## Effective electron masses of crystals that contain indium

The workflow computed effective electron masses for 12 crystals that contain indium. It used LDA as the method and SIESTA 5.4.2 as the program. The results are collected in the following table. Structure relaxation was done in a separate step with PBEsol. Mean atomic masses are taken from the chemical formulas. They are not outputs of the calculations.

```
crystal	structure	mean atomic mass (u)	electron mass (mₑ)
Sc3In5N8	P-42m	51.31	0.274
Al2InAs2P	I-4m2	58.27	0.106
ScIn6BN8	P-42m	53.55	0.172
Ga2In3AsP4	Imm2	68.27	0.051
InB3N4	P-43m	25.41	0.858
Al3Ga3In2N8	Pm	39.49	0.193
MgZnIn4O8	F-43m	48.35	0.202
In2SiGeO7	Cm	40.21	0.295
Ba2YInSe5	Cmc2_1	97.03	0.190
In6WO12	R-3	56.04	0.243
GaIn3O6	R3	51.02	0.160
AlInTeC	R3m	70.35	0.103
```

In this table, a larger effective electron mass tends to go with a lower mean atomic mass. The tendency has exceptions. Sc3In5N8 and Al3Ga3In2N8 are an example of an exception. Although the effective electron mass of Sc3In5N8 is larger, at 0.274 mₑ against 0.193 mₑ, its mean atomic mass is higher, at 51.31 u against 39.49 u. The comparison of Ba2YInSe5 with Al2InAs2P gives another exception. Ba2YInSe5 reaches the larger effective electron mass of the two, with 0.190 mₑ for Ba2YInSe5 and 0.106 mₑ for Al2InAs2P. For mean atomic mass, the value of Ba2YInSe5 is higher, with 97.03 u for Ba2YInSe5 and 58.27 u for Al2InAs2P. For Al3Ga3In2N8 the effective electron mass is 0.193 mₑ, and for Ba2YInSe5 it is 0.190 mₑ. These are close. The mean atomic mass is 39.49 u and 97.03 u, which is a clear difference.